Calculated values of phonon-limited resistivity at 300 K, electron–phonon coupling constant and electron mean free path at 300 K follow for 8 crystals that contain gold. Method: r2SCAN. Program: the unnamed code. The column of mean atomic mass needs no calculation, only the formula.

| crystal | structure | resistivity from phonons at 300 K (μΩ cm) | electron–phonon coupling λ | mean atomic mass (u) | electron mean free path at 300 K (nm) |
|---|---|---|---|---|---|
| Ti3Au | Pm-3n | 44.19 | 0.4 | 85.1 | 3.38 |
| AuRh | P4/mmm | 12.88 | 0.5 | 149.9 | 5.06 |
| AuRh | P4/nmm | 16.71 | 0.4 | 149.9 | 7.48 |
| AuPd | R-3m | 3.99 | 0.1 | 151.7 | 34.23 |
| AgAu | Pmma | 3.06 | 0.2 | 152.4 | 33.89 |
| InAu2 | I4/mmm | 8.96 | 0.5 | 169.6 | 10.75 |
| TaAu | P4/mmm | 12.39 | 0.4 | 189.0 | 7.32 |
| Au3Pt | Cu3Au type | 4.07 | 0.2 | 196.5 | 26.82 |

On the whole, the electron mean free path at 300 K is shorter where the phonon-limited resistivity at 300 K is higher. AuRh (P4/nmm) goes against this. Its phonon-limited resistivity at 300 K is higher than that of AuRh (P4/mmm) (16.71 μΩ cm against 12.88 μΩ cm), yet its electron mean free path at 300 K is longer (7.48 nm against 5.06 nm). Of the crystals listed, Ti3Au has the highest phonon-limited resistivity at 300 K (44.19 μΩ cm). The lowest belongs to AgAu (3.06 μΩ cm).